Results for crystals that contain vanadium: formation energy, volume per atom and density

The table lists the formation energy, volume per atom and density of 12 crystals that contain vanadium, calculated with PBE in SIESTA 5.4.2. The mean atomic mass was not calculated but followed directly from the formula of each crystal.

```
crystal            formation energy (eV/atom)  volume per atom (Å³)  density (g/cm³)  mean atomic mass (u)
ScVPb2O6 (P4/mmm)                       -2.15                  13.0              7.8                    61
Hf2TiVN4 (P2/m)                         -1.73                  10.7              9.9                    64
Nb2VN3 (P-6m2)                          -1.31                  10.3              7.5                    46
Ta3NbV2N6 (P3)                          -1.31                  11.0             10.4                    68
Li2NbVS6 (R-3)                          -0.92                  18.1              3.2                    35
ZrVS8 (P422)                            -0.79                  19.0              3.5                    40
TiVC2 (R-3m)                            -0.75                   9.6              5.3                    31
VCoSi (Pnma)                            -0.60                  12.1              6.3                    46
ZrVC2 (P4/mmm)                          -0.54                  11.2              6.2                    42
Zr2V2ReW (C2/m)                         -0.25                  17.4             10.4                   109
VNiSiGe (Pm)                            -0.18                  14.1              6.2                    53
VSi5C6 (P3m1)                           -0.13                  10.9              3.4                    22
```

The largest volume per atom in the set belonged to ZrVS8, at 19.0 Å³, while TiVC2 had the smallest volume per atom, at 9.6 Å³. The volume per atom and the density did not show any consistent trend with respect to each other in this set. The density was obtained as the mean atomic mass divided by the volume per atom. With the mass in u and the volume in Å³, the quotient was multiplied by 1.6605 to give g/cm³.